**Exercise on crystals with the rock-salt structure: volume per atom and density**

For this exercise we calculated the volume per atom and density of 9 crystals with the rock-salt structure with BLYP, using GPAW, and collected the results in the table.

| crystal | volume per atom (Å³) | density (g/cm³) |
|---|---|---|
| ZrS | 18.7 | 5 |
| BaS | 35.2 | 4 |
| HfN | 12.1 | 13 |
| InPd | 22.2 | 8 |
| LiCl | 17.7 | 2 |
| TaC | 11.5 | 14 |
| KBr | 39.5 | 3 |
| TaN | 11.1 | 15 |
| NbW | 19.9 | 12 |

Crystals with a larger volume per atom mostly have a lower density, although this is a tendency rather than a strict rule. The tendency does not hold for InPd and LiCl. The volume per atom of InPd is larger, 22.2 Å³ against 17.7 Å³, but its density, 8 g/cm³, is higher than that of LiCl, 2 g/cm³. The higher density of InPd comes from the mass of its atoms, not from tighter packing. Its mean atomic mass is 110.6 u, compared with 21.2 u for LiCl, and this outweighs its larger volume per atom. Because density is mean atomic mass over volume per atom, nothing more is needed to explain the result. The volume per atom ranges from 11.1 Å³ for TaN to 39.5 Å³ for KBr. It is common for BLYP to give slightly larger volumes than measured, and correspondingly slightly low densities.